Data on minimum direct gaps for crystals that contain germanium

The table lists the minimum direct gaps of 8 crystals that contain germanium, calculated with HSE06 in VASP. Prior relaxation of the structures used PBE. The column of mean atomic mass is derived from the formula alone.

| crystal | mean atomic mass (u) | minimum direct gap (eV) |
|---|---|---|
| Si5GeSn2 (Cmm2) | 56 | 0.7 |
| Si3Ge2Sn (Imm2) | 58 | 0.8 |
| ZrSi5Ge6 (P3m1) | 56 | 1.1 |
| Ge3Sn3N8 (P-6) | 49 | 1.8 |
| Si4Ge (R-3m) | 37 | 1.9 |
| HfTiGe2O6 (Pmm2) | 47 | 3.3 |
| ZrHf2GeO8 (Cm) | 54 | 4.4 |
| Mg2ZrGeO6 (R3) | 31 | 5.6 |

Among these crystals, the minimum direct gap of Mg2ZrGeO6 is largest, at 5.6 eV. That of Si5GeSn2 is smallest, at 0.7 eV. In most cases, the mean atomic mass is lower where the minimum direct gap is larger. Compared with Si4Ge, ZrHf2GeO8 has a larger minimum direct gap, 4.4 eV against 1.9 eV, and nevertheless a higher mean atomic mass, 54 u against 37 u. The mean minimum direct gap is 4.4 eV among the 3 crystals that contain oxygen and 1.3 eV among the others.